Data on point defects in crystals that contain indium: outward shift of the neighbours, gap between filled and empty levels and defect formation energy

Listed here are 8 point defects in crystals that contain indium together with their outward shift of the neighbours, gap between filled and empty levels and defect formation energy, which were computed with PBE using Quantum ESPRESSO.

\begin{tabular}{lrrrrr}
\hline
crystal & crystal structure & defect & mean outward shift of neighbours (Å) & gap between filled and empty levels (eV) & defect formation energy (eV) \\
\hline
ZnAlInS4 & R3m & Al-on-Zn antisite, cell of 28 atoms & -0.08 & 0.00 & -0.2 \\
In2O3 & R-3c & In vacancy, cell of 29 atoms & 0.22 & 0.00 & 4.5 \\
Cs2LiInBr6 & Fm-3m & Cs vacancy, cell of 29 atoms & 0.04 & 0.00 & 4.9 \\
InAgO2 & R-3m & In vacancy, cell of 27 atoms & 0.27 & 0.00 & 6.9 \\
AlIn5P6 & P-4m2 & Al-on-In antisite (site 3 of 3), cell of 24 atoms & -0.15 & 0.85 & -0.7 \\
AlIn3P4 & Pmm2 & Al-on-In antisite (site 1 of 2), cell of 32 atoms & -0.15 & 1.00 & -0.7 \\
YSc2In2N5 & R3m & Y-on-In antisite (site 1 of 2), cell of 30 atoms & 0.02 & 1.23 & -3.9 \\
GaInO3 & R32 & Ga-on-In antisite, cell of 40 atoms & -0.11 & 1.42 & -0.6 \\
\hline
\end{tabular}

In general, a larger gap between filled and empty levels goes along with a lower defect formation energy in this set. This is not without exceptions. The Ga-on-In antisite in GaInO3, whose gap between filled and empty levels of 1.42 eV is larger than that of the Al-on-In antisite in AlIn5P6 (0.85 eV), has a defect formation energy of -0.6 eV, which is higher than the -0.7 eV of the Al-on-In antisite in AlIn5P6. The defects are neutral, and their energies refer to atoms exchanged with the pure elements.